Calculated band gaps for crystals of space group I4/mmm that contain nitrogen

For 8 crystals of space group I4/mmm that contain nitrogen, band gaps were calculated with TPSS using VASP 6.6.1. The results are tabulated below. The underlying structures come from a prior relaxation with PBEsol. Mean atomic masses are taken from the formulas, not from the calculations.

| crystal | band gap (eV) | mean atomic mass (u) |
|---|---|---|
| FePb2N2 | 0.00 | 99.7 |
| ZnPb2N2 | 0.00 | 101.6 |
| Sc3Al2N5 | 0.29 | 25.9 |
| Sc3In2N5 | 0.46 | 43.5 |
| Sc3Ga2N5 | 0.45 | 34.4 |
| HfTi2N3 | 0.00 | 52.7 |
| NiPb2N2 | 0.00 | 100.2 |
| Sc2AlN3 | 0.26 | 26.5 |

A larger band gap generally goes with a lower mean atomic mass in this set. Sc3In2N5 departs from this. Its band gap is larger than that of Sc3Al2N5 (0.46 eV against 0.29 eV), yet its mean atomic mass is higher (43.5 u against 25.9 u).